Computed values of surface energy, work function and maximum atomic spin moment for films that contain rhodium

Using PBEsol in the unnamed plane-wave code, the surface energy, work function and maximum atomic spin moment were calculated for 8 films that contain rhodium, and these values make up the table below.

```
crystal          crystal structure    film  surface energy (J/m²)  work function (eV)  max. spin moment of an atom (μB)
Co2Rh(10-10)                 P-3m1   6.7 Å                  2.458                4.97                             1.887
Co2RhRu2(11-20)                R3m   6.5 Å                  2.912                4.56                             1.669
MnRhSb(110)           half-Heusler   4.2 Å                  1.385                4.45                             3.769
CoPt2Rh(010)                  C2/m   5.4 Å                  2.449                5.12                             2.095
TiMnRhGe(110)                F-43m   6.3 Å                  2.137                4.52                             2.858
CoRh(100)                     C2/m  16.6 Å                  2.377                5.17                             1.884
K2RhF6(10-10)                P-3m1  14.8 Å                  0.203                5.27                             0.535
Co3Rh(311)              Cu3Au type   4.3 Å                  2.724                4.79                             1.955
```

Of all the crystals in the table, MnRhSb(110) has the largest maximum atomic spin moment at 3.769 μB, while K2RhF6(10-10) has the smallest maximum atomic spin moment at 0.535 μB. In most cases, the crystals with a larger maximum atomic spin moment are the ones whose work function is smaller, so the two properties tend to change in opposite directions. CoPt2Rh(010) does not follow this trend, however: its maximum atomic spin moment is larger than that of Co2RhRu2(11-20) (2.095 μB against 1.669 μB), yet its work function, 5.12 eV, is larger than the 4.56 eV of Co2RhRu2(11-20).